Calculated longitudinal speed of sound, bulk modulus and minimum optical phonon frequency for crystals of four elements

Using SevenNet at the SevenNet-l3i5 level, we computed the longitudinal speed of sound, bulk modulus and minimum optical phonon frequency of 18 crystals of four elements. The table collects these results.

```
crystal             longitudinal speed of sound (km/s)  bulk modulus (GPa)  min. optical phonon at Γ (cm⁻¹)
CoNiW2Si2 (R-3m)                                 4.479               164.3                              110
Ba2SrSn3O9 (Cmmm)                                6.226               140.0                               43
InPtRuSb (Cm)                                    3.792               128.2                               43
LiLaTi2O6 (P4/mmm)                               7.781               178.1                             -208
Ba2TaRuO6 (Fm-3m)                                5.832               167.7                              109
MgZn4CdO6 (Cm)                                   5.643               119.7                               64
Pd2Pt2SiGe (Pmmm)                                4.118               164.2                               69
Sr2AlBiO6 (P4/mmm)                               6.157               124.8                              -82
BaZr2PbO6 (P4/mmm)                               6.073               149.2                             -108
K2TaSbO6 (Fm-3m)                                 7.309               176.5                              141
YInSi2O7 (C2)                                    7.016               138.3                              103
Na2TaNbO6 (P4/m)                                 6.813               129.0                             -124
TiCoIrSi2 (Cmme)                                 5.545               195.8                               39
Cs2CuPBr6 (P4/mmm)                               3.048                22.9                             -238
HfTiRu2N2 (Pm)                                   5.575               234.0                               85
LaAl2BiO6 (Fm-3m)                                6.667               191.4                             -198
Na2TaNbO6 (P4/mmm)                               7.671               186.8                             -153
Ti3Ta3Al2C4 (P3m1)                               6.009               183.9                               40
```

The minimum optical phonon frequency ranges from -238 cm⁻¹ for Cs2CuPBr6 to 141 cm⁻¹ for K2TaSbO6. In this table the longitudinal speed of sound and the minimum optical phonon frequency show no clear relation to each other. The 4 crystals that contain silicon have a mean minimum optical phonon frequency of 80 cm⁻¹, the others one of -42 cm⁻¹.

In the table of phonon frequencies, a negative value stands for an imaginary frequency. Whenever one appears, the structure is not stable in this form. Whether all of these crystals can be made is not something these calculations can show, and some of them exist only on paper.